# Crystals of space group C2/m that contain nitrogen: volume per atom, formation energy and density

Here we list volume per atom, formation energy and density for 11 crystals of space group C2/m that contain nitrogen. The calculations used PBE and were run in CP2K. The mean atomic mass is given by the formula of each crystal. It is not a result of the calculations.

```
crystal     volume per atom (Å³)  formation energy (eV/atom)  mean atomic mass (u)  density (g/cm³)
Ti3Cr2N5                    9.36                       -1.32                 31.76              5.6
Ta2V2CN3                    9.78                       -1.01                 64.73             11.0
Ti2CN                       9.85                       -1.39                 30.44              5.1
TiMo5N6                    10.10                       -0.66                 50.97              8.4
HfMo5N6                    10.46                       -0.64                 61.86              9.8
Sc2AlN3                    10.59                       -1.65                 26.49              4.2
Sc5Al2N7                   10.73                       -1.70                 26.91              4.2
HfTa2Nb4N7                 10.89                       -1.20                 72.15             11.0
Sc5AlN6                    11.04                       -1.82                 27.98              4.2
Sc3In2N5                   12.20                       -1.04                 43.45              5.9
MgPbC2N4                   14.37                       -0.24                 38.94              4.5
```

Sorting by formation energy roughly sorts by mean atomic mass too. Crystals with a higher formation energy mostly have a higher mean atomic mass. Compare MgPbC2N4 and HfTa2Nb4N7. MgPbC2N4 has the higher formation energy, -0.24 eV/atom against -1.20 eV/atom. But its mean atomic mass is lower, 38.94 u against 72.15 u. The highest formation energy belongs to MgPbC2N4 (-0.24 eV/atom). The lowest formation energy belongs to Sc5AlN6 (-1.82 eV/atom).